Calculated Debye temperature, density and longitudinal speed of sound of crystals of space group C2/m

Listed here are the Debye temperature, density and longitudinal speed of sound of 15 crystals of space group C2/m, each value calculated with PET-MAD-S 1.6 in UPET.

\begin{tabular}{lrrr}
\hline
crystal & elastic Debye temperature (K) & density (g/cm³) & longitudinal speed of sound (km/s) \\
\hline
Sc4AlN5 & 921.1 & 4.30 & 9.944 \\
Sc4GaN5 & 803.9 & 4.85 & 9.008 \\
Sc4InN5 & 751.7 & 5.24 & 8.473 \\
Sc2Al3GaIn2N8 & 743.8 & 5.93 & 8.398 \\
Si3Ge & 490.1 & 3.14 & 6.971 \\
Hf2Ti6CN3 & 523.2 & 7.30 & 6.600 \\
AlGaW2B2 & 530.9 & 11.70 & 6.282 \\
TaMoC2 & 510.3 & 11.59 & 6.221 \\
Hf4Ta2NbC7 & 524.8 & 12.58 & 6.050 \\
NaCu3S2 & 251.0 & 4.69 & 3.915 \\
ZnH8Br2N4 & 315.4 & 3.06 & 3.686 \\
Ac4AsPH4Br2 & 253.5 & 7.18 & 3.518 \\
Cd2Sn2Te3Se & 196.6 & 6.62 & 3.357 \\
Tl2BiSbTe4 & 140.8 & 7.42 & 2.515 \\
Cs4LiAgBi2 & 100.6 & 4.98 & 1.989 \\
\hline
\end{tabular}

No crystal here has a Debye temperature above that of Sc4AlN5 (921.1 K) or below that of Cs4LiAgBi2 (100.6 K). In most pairs of crystals, the one with the higher longitudinal speed of sound also has the higher Debye temperature. The tendency does not hold for Si3Ge and Hf4Ta2NbC7. The longitudinal speed of sound of Si3Ge is higher (6.971 km/s against 6.050 km/s), but its Debye temperature (490.1 K) is lower than that of Hf4Ta2NbC7 (524.8 K). In the series Sc4AlN5 921.1 K, Sc4GaN5 803.9 K, Sc4InN5 751.7 K, only one element changes, and the Debye temperature decreases at every step. I split the table into the 4 crystals that contain scandium and the others. The mean Debye temperature is 805.1 K for the first group and 348.8 K for the second.